**Formation energy and band gap in crystals of space group Cm**

Listed here are 8 crystals of space group Cm with their formation energy and band gap, as calculated with PBE+D3 in CP2K.

| crystal | formation energy (eV/atom) | band gap (eV) |
|---|---|---|
| AlGa3O6 | -2.16 | 2.41 |
| MgZn3Cd2O6 | -1.49 | 0.57 |
| Ge7Sn | 0.03 | 0.00 |
| Cd4B3SbO10 | -1.69 | 1.88 |
| Ba3SrHg2Bi4 | -0.71 | 0.00 |
| Ga3In3Sb5As | -0.16 | 0.00 |
| BiSbSe3 | -0.27 | 0.18 |
| GeSn3C2 | 0.81 | 0.00 |

The 3 crystals that contain oxygen have a mean band gap of 1.62 eV. The others average 0.04 eV. A higher formation energy mostly goes with a smaller band gap in this table. The tendency does not hold for BiSbSe3 and Ba3SrHg2Bi4: with -0.27 eV/atom the formation energy of BiSbSe3 is higher than the -0.71 eV/atom of Ba3SrHg2Bi4, while the band gap of BiSbSe3, 0.18 eV, is larger than that of Ba3SrHg2Bi4, 0.00 eV.